## Results for point defects in crystals that contain silicon: change in volume per atom, distance to the site's neighbours and maximum gap near the Fermi level

The table lists 16 point defects in crystals that contain silicon with their change in volume per atom, distance to the site's neighbours and maximum gap near the Fermi level. All values were calculated with PBE in the unnamed plane-wave code.

```
crystal	crystal structure	defect	change in volume (%)	mean distance to neighbours (Å)	max. gap near the Fermi level (eV)
Si3Se2O4	C2	B-doped, cell of 27 atoms	-1.98	1.417	2.41
In2SiGeO7	Cm	Ga-doped, cell of 44 atoms	-1.95	2.049	2.29
Si3Ge5	P3m1	Ga-doped, cell of 72 atoms	0.00	2.435	0.27
SiC	P6_3mc	3.12% B	0.70	1.958	1.10
Si5GeN8	Pm	C-doped, cell of 42 atoms	0.88	1.834	2.76
SiGe	P3m1	Al-doped, cell of 24 atoms	0.94	2.461	0.39
Si3Ge2	C2/m	In-doped, cell of 40 atoms	1.10	2.576	0.40
HfSi2N4	Cc	12.5% O	1.10	1.754	1.41
YScSi2O7	C2	Fe-doped, cell of 33 atoms	1.26	1.785	1.55
SiO2	P1	Al-doped, cell of 48 atoms	1.50	1.753	5.43
MgZnSi2N4	P2_1	O-doped, cell of 32 atoms	1.70	1.735	2.88
Si2GeO6	C2	12.5% Ga	2.06	1.836	4.21
In4SiGe3O14	R-3m	Sn-doped, cell of 44 atoms	2.21	2.075	1.05
Si2N2O	Cmc2_1	Ge-doped, cell of 40 atoms	2.62	2.239	2.61
Li4SiO4	P-1	F-doped, cell of 36 atoms	2.85	1.786	4.36
SnSiO4	C222_1	P-doped, cell of 24 atoms	4.99	2.257	1.26
```

As a tendency, the maximum gap near the Fermi level is smaller in crystals whose distance to the site's neighbours is larger. An exception to the trend: F-doped Li4SiO4 has a larger distance to the site's neighbours than B-doped Si3Se2O4 (1.786 Å against 1.417 Å), but a larger maximum gap near the Fermi level (4.36 eV against 2.41 eV). At the top of the range in distance to the site's neighbours is In-doped Si3Ge2, with 2.576 Å. At the bottom is B-doped Si3Se2O4, with 1.417 Å.